**Computed densities for crystals that contain nitrogen**

I computed the densities for 8 crystals that contain nitrogen with PET-MAD-S 1.6, using UPET, and collect the results in the following table. Unlike the other columns, the mean atomic mass comes from the formula and not from any calculation.

```
crystal     structure  density (g/cm³)  mean atomic mass (u)
ZrHfN2           R-3m           10.380                 74.43
YScIn2N4         P3m1            5.518                 52.44
Ti6WMoC2N2         C2            6.797                 51.59
YGaN2            P3m1            5.213                 46.66
Y2GaBN4            Pm            5.372                 39.30
Ti3AlN          Pm-3m            4.388                 36.92
ScAlN2          I-42d            3.367                 24.99
TiSi2N4           R3m            4.129                 22.87
```

The density ranges from 3.367 g/cm³ for ScAlN2 up to 10.380 g/cm³ for ZrHfN2. Crystals with a higher mean atomic mass mostly have a higher density as well. Not every pair follows this. For YScIn2N4 the mean atomic mass is 52.44 u and for Ti6WMoC2N2 it is 51.59 u, so YScIn2N4 has the higher mean atomic mass, yet the density of YScIn2N4, 5.518 g/cm³, is lower than that of Ti6WMoC2N2, 6.797 g/cm³. Density is mean atomic mass over volume per atom. The mean mass is higher for YScIn2N4, but its volume per atom of 15.8 Å³ exceeds the 12.6 Å³ of Ti6WMoC2N2 by enough to make YScIn2N4 less dense.